**Calculated density of states near the Fermi level and maximum atomic spin moment for point defects in crystals that contain manganese**

The table below lists the density of states near the Fermi level and maximum atomic spin moment of 7 point defects in crystals that contain manganese, all calculated with r2SCAN in VASP. The crystal structures were relaxed with PBE beforehand.

| crystal | crystal structure | defect | DOS within 0.4 eV of the Fermi level (states/eV per atom) | max. spin moment of an atom (μB) |
|---|---|---|---|---|
| Mn2FeCo3Ni6 | Pmm2 | 16.7% Li | 0.673 | 3.64 |
| Mn6Ga2CN | P4/mmm | 16.7% Cu | 0.518 | 3.07 |
| NaMnP | P4/nmm | 25% S | 0.523 | 2.33 |
| MnInNi2 | Heusler | Ni vacancy, cell of 31 atoms | 0.507 | 3.98 |
| MnPtSb | half-Heusler | Sb-on-Mn antisite, cell of 24 atoms | 0.307 | 4.16 |
| MnPd | CsCl type | Co-doped, cell of 32 atoms | 0.469 | 4.18 |
| MnNi | CsCl type | Ni-on-Mn antisite, cell of 32 atoms | 0.488 | 3.82 |

The highest density of states near the Fermi level belongs to Mn2FeCo3Ni6 with 16.7% Li (0.673 states/eV per atom), the lowest to the Sb-on-Mn antisite in MnPtSb (0.307 states/eV per atom). There is a rough inverse trend. A higher density of states near the Fermi level usually comes with a smaller maximum atomic spin moment. This does not hold for Mn2FeCo3Ni6 with 16.7% Li and Mn6Ga2CN with 16.7% Cu, though: the density of states near the Fermi level of Mn2FeCo3Ni6 with 16.7% Li is higher (0.673 states/eV per atom compared with 0.518 states/eV per atom), yet its maximum atomic spin moment is larger than that of Mn6Ga2CN with 16.7% Cu (3.64 μB compared with 3.07 μB). 3 of the crystals contain nickel. Their density of states near the Fermi level averages 0.556 states/eV per atom, while the others come to 0.454 states/eV per atom.